The defect formation energy, outward shift of the neighbours and maximum shift of a host atom of 13 nickel vacancies are listed in the table below. All values were calculated at the MACE-MPA-0 level with MACE 0.3.16.

| crystal | crystal structure | defect | defect formation energy (eV) | mean outward shift of neighbours (Å) | max. shift of a host atom (Å) |
|---|---|---|---|---|---|
| Al3Co2Ni | P-3m1 | Ni vacancy, cell of 35 atoms | 1.271 | -0.08 | 0.084 |
| TiNiSi4 | R-3m | Ni vacancy, cell of 23 atoms | 1.858 | -0.07 | 0.164 |
| HfNiSi | I-4m2 | Ni vacancy, −0.75% biaxial strain in the (001) plane, cell of 23 atoms | 1.279 | -0.06 | 0.207 |
| SrGa2NiPt | P4/nmm | Ni vacancy, cell of 29 atoms | 0.550 | -0.05 | 0.122 |
| Co3NiSi4 | R3 | Ni vacancy, cell of 31 atoms | 1.269 | -0.05 | 0.115 |
| FeNi3 | Cu3Au type | Ni vacancy, cell of 31 atoms | 1.667 | -0.03 | 0.053 |
| MnZnNi6 | P4/mmm | Ni vacancy (site 1 of 2), cell of 31 atoms | 1.469 | -0.02 | 0.070 |
| CoNiPt2 | Cmmm | Ni vacancy, cell of 31 atoms | 1.164 | -0.02 | 0.038 |
| NiCu | R-3m | Ni vacancy, cell of 31 atoms | 1.439 | -0.02 | 0.039 |
| NiPtSi2 | P4mm | Ni vacancy, cell of 31 atoms | 1.460 | -0.02 | 0.166 |
| Fe2Ni3 | R-3m | Ni vacancy (next to 12 Ni), cell of 34 atoms | 1.660 | -0.02 | 0.029 |
| Co3Ni3P4 | Pmm2 | Ni vacancy (11-fold site), cell of 29 atoms | 0.841 | 0.02 | 0.141 |
| CoNi2S4 | spinel | Ni vacancy, cell of 27 atoms | 2.163 | 0.03 | 0.051 |

- Of all entries, the Ni vacancy in CoNi2S4 shows the highest defect formation energy (2.163 eV) and the Ni vacancy in SrGa2NiPt the lowest (0.550 eV).
- The maximum shift of a host atom does not vary in any systematic way with the defect formation energy for these crystals.
- A similar defect formation energy does not imply a similar maximum shift of a host atom, as shown by the Ni vacancy in HfNiSi (1.279 eV, 0.207 Å) and the Ni vacancy in Co3NiSi4 (1.269 eV, 0.115 Å).
- Averaged over the 3 crystals that contain platinum, the defect formation energy is 1.058 eV. For the rest of the table, the average is 1.492 eV.

The energies reported for the defects, which are all neutral, correspond to the exchange of atoms with the pure elements.